Calculated values of mean nearest-neighbour distance and band gap are reported here for 9 films with (100) faces that contain tellurium. All calculations used LDA as implemented in CP2K 2026.2.

```
crystal,crystal structure,film,mean nearest-neighbour distance (Å),band gap (eV)
Sc2GeTe4(100),I-4m2,8.7 Å,2.765,0.445
Sc2GeTe3Se(100),Imm2,8.6 Å,2.659,0.315
Sc2GeTe2Se2(100),Imm2,8.3 Å,2.632,0.387
Sn2TeSe(100),C2/m,21.3 Å,2.923,0.000
GePbTe2(100),–,"12 Å, Pb at the surface",2.881,0.607
ZnNiAs2Te2(100),Pmn2_1,8.7 Å,2.418,0.000
Mn3P2Te(100),–,"8 Å, Te at the surface",2.322,0.000
GeSnTe2(100),–,"12 Å, Sn at the surface",2.851,0.270
CdGeTe2(100),–,"12 Å, Cd at the surface",2.838,0.000
```

Sorting the entries by mean nearest-neighbour distance does not produce any clear trend in band gap. The mean nearest-neighbour distance of GeSnTe2(100) (2.851 Å) is close to that of CdGeTe2(100) (2.838 Å), while their band gaps are 0.270 eV and 0.000 eV.